Computed density, formation energy and minimum direct gap for a set of crystals that contain lithium

The table lists the density, formation energy and minimum direct gap of 8 crystals that contain lithium, calculated with PBE in VASP. Unlike the other columns, the mean atomic mass is fixed by the formula and was not calculated.

| crystal | structure | density (g/cm³) | mean atomic mass (u) | formation energy (eV/atom) | minimum direct gap (eV) |
|---|---|---|---|---|---|
| Li2SO4 | P2_1/c | 2.148 | 16 | −1.936 | 6.11 |
| CaLi4B2O6 | Pnnm | 2.319 | 14 | −2.479 | 4.81 |
| Na7LiB4O10 | P1 | 2.421 | 17 | −2.110 | 3.74 |
| Li6Br3N | Fm-3m | 2.684 | 30 | −1.103 | 2.33 |
| BaLi2S2 | P-3m1 | 3.136 | 43 | −1.614 | 3.10 |
| Li4NbSbO6 | C2 | 4.306 | 28 | −2.059 | 2.45 |
| Li2VCo3O8 | R-3m | 4.674 | 26 | −1.636 | 0.26 |
| Li2Co3SbO8 | R-3m | 5.190 | 31 | −1.447 | 0.78 |

Crystals with a higher formation energy generally have a higher mean atomic mass as well, though not without exception. Li6Br3N does not follow this pattern: its formation energy is higher than that of BaLi2S2 (−1.103 eV/atom against −1.614 eV/atom), yet its mean atomic mass is lower (30 u against 43 u).

Of the crystals listed, Li6Br3N has the highest formation energy (−1.103 eV/atom) and CaLi4B2O6 the lowest (−2.479 eV/atom). The formation energy of BaLi2S2, −1.614 eV/atom, is close to that of Li2VCo3O8, −1.636 eV/atom. Their mean atomic mass, however, is quite different, at 43 u and 26 u.